Volume per atom and density in a set of crystals of three elements

This table covers volume per atom and density for 11 crystals of three elements. The numbers come from calculations. They were run in tblite with GFN1-xTB. The atomic mass column needs no calculation. The formula fixes it.

```json
[
  {"crystal": "V2CN", "structure": "R-3m", "mean atomic mass (u)": 31.98, "volume per atom (Å³)": 8.5, "density (g/cm³)": 6.2},
  {"crystal": "HfTi3N4", "structure": "C2/m", "mean atomic mass (u)": 47.26, "volume per atom (Å³)": 9.4, "density (g/cm³)": 8.3},
  {"crystal": "ScTi3C4", "structure": "Cmmm", "mean atomic mass (u)": 29.58, "volume per atom (Å³)": 10.0, "density (g/cm³)": 4.9},
  {"crystal": "B7SbN8", "structure": "Cm", "mean atomic mass (u)": 19.34, "volume per atom (Å³)": 11.0, "density (g/cm³)": 2.9},
  {"crystal": "B5As4P", "structure": "R3m", "mean atomic mass (u)": 38.47, "volume per atom (Å³)": 12.8, "density (g/cm³)": 5.0},
  {"crystal": "Al2GaP3", "structure": "Imm2", "mean atomic mass (u)": 36.10, "volume per atom (Å³)": 21.7, "density (g/cm³)": 2.8},
  {"crystal": "Ga5AsP4", "structure": "I-4m2", "mean atomic mass (u)": 54.74, "volume per atom (Å³)": 22.8, "density (g/cm³)": 4.0},
  {"crystal": "AlGa4As5", "structure": "Cm", "mean atomic mass (u)": 68.05, "volume per atom (Å³)": 23.6, "density (g/cm³)": 4.8},
  {"crystal": "SiGe4Sn3", "structure": "R3", "mean atomic mass (u)": 84.34, "volume per atom (Å³)": 23.8, "density (g/cm³)": 5.9},
  {"crystal": "In5AsP4", "structure": "I-4m2", "mean atomic mass (u)": 77.29, "volume per atom (Å³)": 26.9, "density (g/cm³)": 4.8},
  {"crystal": "Ag2IBr", "structure": "P4/nmm", "mean atomic mass (u)": 105.64, "volume per atom (Å³)": 27.1, "density (g/cm³)": 6.5}
]
```

Compare the volume per atom with the mean atomic mass. Crystals with a larger volume per atom mostly have a higher mean atomic mass too. This is a tendency, not a rule. Not every pair fits. B7SbN8 has the larger volume per atom, 11.0 Å³ compared with 8.5 Å³ for V2CN. Its mean atomic mass, 19.34 u, is lower than the 31.98 u of V2CN. A further exception follows. For Al2GaP3, the volume per atom is 21.7 Å³. For HfTi3N4, it is 9.4 Å³. So Al2GaP3 has the larger volume per atom. But the mean atomic mass of Al2GaP3 is lower, at 36.10 u against 47.26 u for HfTi3N4. Consider the crystals that contain nitrogen. There are 3 of them. On average their volume per atom is 9.6 Å³, against 21.1 Å³ for the others. The top value of the volume per atom belongs to Ag2IBr: 27.1 Å³. The bottom value belongs to V2CN: 8.5 Å³.